The data set covers 17 films with (11-20) faces. Their work function, density of states near the Fermi level, surface energy and mean nearest-neighbour distance are computed values, from PBEsol calculations run in the unnamed code.

| crystal | crystal structure | film | work function (eV) | DOS within 0.2 eV of the Fermi level (states/eV per atom) | surface energy (J/m²) | mean nearest-neighbour distance (Å) |
|---|---|---|---|---|---|---|
| WMoC(11-20) | P3m1 | 6.1 Å | 4.30 | 0.81 | 3.518 | 2.0619 |
| Ti2CN(11-20) | R-3m | 7.5 Å | 3.68 | 0.34 | 3.461 | 2.0418 |
| NbN(11-20) | WC type | 8.8 Å | 4.12 | 0.56 | 3.223 | 2.1421 |
| V6Mo(11-20) | R-3 | 16.7 Å | 4.21 | 1.46 | 3.135 | 2.4906 |
| RuMo(11-20) | WC type | 5.5 Å | 4.44 | 1.14 | 3.047 | 2.5656 |
| Co3Ni2Ru(11-20) | P3m1 | 6.3 Å | 4.58 | 1.36 | 2.880 | 2.3771 |
| ZrTi2NbN4(11-20) | R3m | 7.7 Å | 3.19 | 0.51 | 2.780 | 2.0484 |
| NbMoN2(11-20) | P-6m2 | 7.2 Å | 4.29 | 0.50 | 2.505 | 2.0949 |
| Zr2CS(11-20) | P6_3/mmc | 6.8 Å | 3.37 | 0.54 | 2.478 | 2.3056 |
| CoPt(11-20) | WC type | 9.4 Å | 4.95 | 1.28 | 2.472 | 2.4801 |
| ZrV2CN2(11-20) | P3m1 | 7.6 Å | 3.47 | 0.52 | 2.426 | 1.9583 |
| Mo2O3(11-20) | R-3c | 9.3 Å | 4.18 | 0.27 | 2.122 | 2.0052 |
| VGe2(11-20) | P6_222 | 6.3 Å | 4.23 | 0.64 | 1.552 | 2.5239 |
| CoCuAg(11-20) | P3m1 | 6.6 Å | 4.45 | 0.87 | 1.494 | 2.4417 |
| Si3C(11-20) | R3m | 10.2 Å | 4.75 | 0.31 | 0.974 | 1.9985 |
| ScTe(11-20) | NiAs type | 6.1 Å | 3.34 | 0.82 | 0.873 | 2.8181 |
| RuO3(11-20) | P6_322 | 7.1 Å | 6.59 | 0.56 | 0.764 | 1.7902 |

At 2.8181 Å, the mean nearest-neighbour distance of ScTe(11-20) is the largest in the table, whereas that of RuO3(11-20), at 1.7902 Å, is the smallest. There is a broad tendency for a higher density of states near the Fermi level to go with a larger mean nearest-neighbour distance. RuO3(11-20) and NbMoN2(11-20) go against this tendency. The density of states near the Fermi level of RuO3(11-20) is higher (0.56 states/eV per atom compared with 0.50 states/eV per atom), but its mean nearest-neighbour distance, at 1.7902 Å, is smaller than the 2.0949 Å of NbMoN2(11-20). For WMoC(11-20) and ScTe(11-20), the density of states near the Fermi level is much the same, 0.81 states/eV per atom as against 0.82 states/eV per atom. The mean nearest-neighbour distance is not: 2.0619 Å for WMoC(11-20) and 2.8181 Å for ScTe(11-20).